## Calculated change in volume per atom and maximum gap near the Fermi level of point defects in crystals that contain strontium

The table lists the change in volume per atom and maximum gap near the Fermi level of 10 point defects in crystals that contain strontium, calculated with PBEsol in VASP.

```
crystal     crystal structure                                                             defect  change in volume (%)  max. gap near the Fermi level (eV)
Sr2SnS4                  Ama2                                                           12.5% Cl                 2.692                                1.04
BaSrTi2O6                 R3m                                         Zr-doped, cell of 30 atoms                 2.235                                1.99
BaSrHf2O6                Cmmm                                                            16.7% N                 1.982                                2.40
BaSrMgTeO6              F-43m                                                            16.7% N                 1.917                                0.97
Sr3Sn2O7                 Cmcm                                         Sb-doped, cell of 24 atoms                 1.707                                1.74
SrPb3Se2S2               R-3m                                          K-doped, cell of 32 atoms                -0.326                                0.62
Sr4Se3S                  R-3m                                         Cl-doped, cell of 32 atoms                -0.345                                2.01
SrSe                   I4/mmm  La-doped, +3% biaxial strain in the (001) plane, cell of 32 atoms                -0.377                                1.97
SrHfC3N6                   R3                                         Ca-doped, cell of 44 atoms                -1.437                                3.52
SrSnO3                    R-3                                          V-doped, cell of 30 atoms                -2.207                                1.91
```

At 2.692 %, the change in volume per atom of Sr2SnS4 with 12.5% Cl is the largest. At -2.207 %, that of V-doped SrSnO3 is the smallest. No clear link between maximum gap near the Fermi level and change in volume per atom appears in these data.